We calculated the Debye temperature and Young's modulus of 14 crystals that contain nitrogen. The method was PET-OMat-S, and the program was UPET. The results fill the table below. The mean atomic mass is not a calculated result. It follows directly from each formula.

```
crystal            elastic Debye temperature (K)  mean atomic mass (u)  Young's modulus (GPa)
TaN (rock salt)                            337.1                    97                 203.86
Hf5TiN6 (P2/m)                             492.8                    85                 353.23
GaCd3N (Pm-3m)                             145.4                    84                  27.12
NbMoN2 (Pmm2)                              698.9                    54                 463.78
ZrNb3N4 (Pmm2)                             655.0                    53                 394.10
Nb5C2N3 (C2/m)                             620.6                    53                 354.00
Al2GaIn3N6 (Cm)                            519.1                    46                 199.09
Zr3V2CN4 (R-3m)                            661.3                    44                 334.98
Y3Al3In2N8 (Pm)                            447.8                    43                 140.14
SrGaNO2 (P4/mmm)                           380.0                    41                 100.56
YZn2InSi2N6 (P1)                           543.4                    40                 195.71
ZrV3N4 (Cmmm)                              722.5                    38                 354.67
Ca6SiGeN2 (Fm-3m)                          437.5                    37                  93.39
Ge2SiN4 (Cc)                               721.0                    33                 293.03
```

NbMoN2 has the highest Young's modulus in the table, at 463.78 GPa. GaCd3N has the lowest, at 27.12 GPa. As a rule, the Debye temperature goes up with the Young's modulus. It is a tendency, not a law. TaN and Y3Al3In2N8 go against the trend. The Young's modulus is 203.86 GPa for TaN and 140.14 GPa for Y3Al3In2N8. But the Debye temperature is 337.1 K for TaN and 447.8 K for Y3Al3In2N8, so it is lower for TaN. 3 crystals in the table contain niobium. Their mean Young's modulus is 403.96 GPa. For the rest, it is 208.71 GPa.